Calculated electron affinity and band gap of films that contain oxygen

Each row of the table below is one of 11 films that contain oxygen. The columns give the electron affinity and band gap, which we calculated with r2SCAN in VASP. We did not relax the structures in this step. They had already been relaxed with PBE.

```
crystal         crystal structure                   film  electron affinity (eV)  band gap (eV)
Al2O3(100)                   C2/m                 17.4 Å                   2.222          4.961
KCaCO3F(11-20)              P-6m2                 10.3 Å                   1.364          4.661
ZrO2(100)                       –  7 Å, O at the surface                   3.806          3.978
SiO2(110)                     I-4                  6.3 Å                   4.512          3.967
TiO2(010)                    Pnma                  7.5 Å                   4.421          3.649
TaNbO5(010)                    Cm                  3.9 Å                   3.948          3.108
GeO2(001)                    Pa-3                  9.5 Å                   5.439          2.530
GeSnO4(110)                I4_1md                  9.4 Å                   6.413          2.000
Ta2O5(010)                   Cmmm                 13.1 Å                   4.593          1.303
CdSnO3(100)                  C2/m                 11.6 Å                   6.005          1.206
BaFe2P2O8(100)                P-1                 12.1 Å                   4.094          0.347
```

Looking down the electron affinity column, we found the largest value for GeSnO4(110) (6.413 eV) and the smallest for KCaCO3F(11-20) (1.364 eV). When we sorted the crystals by electron affinity, the band gap mostly went the other way: where the electron affinity was larger, the band gap was usually smaller.

Not all crystals followed this. Compared with BaFe2P2O8(100), GeO2(001) had a larger electron affinity, 5.439 eV against 4.094 eV, and still a larger band gap, 2.530 eV against 0.347 eV. SiO2(110) and Ta2O5(010) had nearly the same electron affinity (4.512 eV and 4.593 eV), but their band gap differed clearly: 3.967 eV against 1.303 eV.